For 12 crystals of space group R3m we list here the densities, which were obtained from calculations with PBEsol, carried out in VASP. Unlike the other columns, the mean atomic mass requires no calculation of this kind, since it is fixed by the formula alone.

```
crystal      mean atomic mass (u)  density (g/cm³)
Al3Ga2P5                    37.53             3.07
Al3Ga2As2P3                 46.32             3.61
TiAl3Ni3Mo                  50.11             6.36
AlGaIn2P4                   56.28             4.10
Hf2WSiO8                    58.07             3.79
CsIO3                       61.56             5.23
AlGa3SbAs3                  72.83             5.00
TaNbCo9Mo                   75.02            10.97
Ta2NbVC3                    77.40            11.09
Cd3HgTe4                   131.03             6.34
Hg4SnTe4Se                 151.04             9.31
GeSnPb12                   191.27             8.07
```

The highest density in the table belongs to Ta2NbVC3 and the lowest to Al3Ga2P5, the two values being 11.09 g/cm³ and 3.07 g/cm³. Comparing the mean atomic mass with the density, one finds that the two mostly rise together, a higher mean atomic mass going with a higher density in most of the table.

A departure from this tendency is seen for AlGa3SbAs3 and TiAl3Ni3Mo. Of the two, AlGa3SbAs3 has the higher mean atomic mass, 72.83 u compared with 50.11 u, whereas its density, 5.00 g/cm³, is lower than the 6.36 g/cm³ of TiAl3Ni3Mo. Although the atoms of AlGa3SbAs3 are heavier, AlGa3SbAs3 is the less dense of the two, because those atoms take up more room: the volume per atom is 24.189 Å³ for AlGa3SbAs3 against 13.080 Å³ for TiAl3Ni3Mo. Since density is the mean atomic mass divided by the volume per atom, this larger volume accounts for the result entirely. The tendency is broken as well by GeSnPb12 and Ta2NbVC3. Of the two, GeSnPb12 has the higher mean atomic mass (191.27 u against 77.40 u), whereas its density is lower: 8.07 g/cm³ for GeSnPb12 and 11.09 g/cm³ for Ta2NbVC3. The lower density of GeSnPb12 may seem surprising, given that its atoms are heavier than those of Ta2NbVC3. The explanation lies wholly in the volume per atom, which is 39.333 Å³ for GeSnPb12 and only 11.585 Å³ for Ta2NbVC3, and density is the mean atomic mass divided by this volume.